For 8 crystals of space group Cm that contain phosphorus, we calculated minimum direct gaps with PBE as implemented in CP2K, and the results are collected below. For the structures, we relied on a prior relaxation with PBEsol. The formula alone gives the mean atomic mass, so that column does not depend on the calculations.

```
crystal     minimum direct gap (eV)  mean atomic mass (u)
AlGaInP3                       1.66                 50.74
AlGa4InP6                      1.33                 50.54
Al2Ga2As3P                     1.05                 56.14
Ga2AsP                         1.01                 61.34
Al2In2As3P                     0.87                 67.42
GaIn2P3                        0.80                 65.38
AlIn5As2P4                     0.66                 72.90
In7As3P4                       0.18                 82.31
```

There is a clear tendency in the table for a larger minimum direct gap to come with a lower mean atomic mass. Look at AlGaInP3 and AlGa4InP6 to see that the rule is not strict: AlGaInP3 has a larger minimum direct gap (1.66 eV against 1.33 eV), but a higher mean atomic mass (50.74 u against 50.54 u). A mean minimum direct gap of 1.17 eV holds for the 5 crystals that contain gallium, while the rest average 0.57 eV.